The maximum atomic spin moment and gap between filled and empty levels in this table were calculated for 6 point defects in crystals that contain zirconium with HSE06@PBE. The calculations were run in GPAW 26.7.0. Before these calculations, the structures were relaxed with PBE+D3(BJ).

| crystal | crystal structure | defect | max. spin moment of an atom (μB) | gap between filled and empty levels (eV) |
|---|---|---|---|---|
| ZrHfCl8 | P2 | Te-doped, cell of 30 atoms | 0.4 | 1.737 |
| ZrHfBr8 | P2 | Br vacancy (site 2 of 4), cell of 29 atoms | 0.4 | 1.479 |
| ZrSnS4 | P3m1 | N-doped, cell of 36 atoms | 0.3 | 1.230 |
| ZrSn2SeS5 | P3m1 | 2.86% As | 0.2 | 0.589 |
| ZrZnI6 | R3 | I interstitial, cell of 33 atoms | 0.2 | 0.990 |
| ZrCl4 | P2/c | S-doped, cell of 30 atoms | 0.4 | 2.011 |

Where the gap between filled and empty levels is larger, the maximum atomic spin moment is mostly larger as well. The gap between filled and empty levels ranges from 0.589 eV for ZrSn2SeS5 with 2.86% As to 2.011 eV for S-doped ZrCl4.